### Table of density of states near the Fermi level, density and volume per atom for crystals that contain lanthanum

We consider 10 crystals that contain lanthanum. Their density of states near the Fermi level, density and volume per atom were calculated with VASP at the PBE level and are listed below. The mean atomic mass is not a result of the calculations. It follows directly from the chemical formula.

```
crystal             DOS within 0.2 eV of the Fermi level (states/eV per atom)  mean atomic mass (u)  density (g/cm³)  volume per atom (Å³)
La3MnBr3 (Pm-3m)                                                          1.0                 101.6            5.232                 32.25
LaCeTa2Te2 (P4mm)                                                         1.5                 149.4            8.395                 29.54
LaSe (rock salt)                                                          0.6                 108.9            6.364                 28.42
LaGaHg (P-6m2)                                                            0.8                 136.4            8.831                 25.65
La2GaNiSb4 (P-4m2)                                                        0.4                 111.7            7.256                 25.55
LaMgAlAu (F-43m)                                                          0.4                  96.8            6.931                 23.19
Li2LaAl (Heusler)                                                         0.3                  44.9            3.506                 21.29
LaMn2Si2 (I4/mmm)                                                         0.6                  61.0            5.924                 17.09
KLaWO4 (I4mm)                                                             0.4                  60.8            7.059                 14.31
LaTi2SbO6 (R3)                                                            0.4                  45.2            5.802                 12.95
```

A tendency can be seen in the table: a larger volume per atom mostly comes with a higher mean atomic mass. Compare La3MnBr3 with LaGaHg. The volume per atom is larger for La3MnBr3 (32.25 Å³, against 25.65 Å³), while the mean atomic mass of La3MnBr3 is lower (101.6 u, against 136.4 u). Another case that does not follow the tendency concerns Li2LaAl and KLaWO4. Li2LaAl has the larger volume per atom of the two (21.29 Å³ compared with 14.31 Å³), whereas its mean atomic mass is lower, at 44.9 u compared with 60.8 u for KLaWO4. The largest volume per atom is found for La3MnBr3 and the smallest for LaTi2SbO6.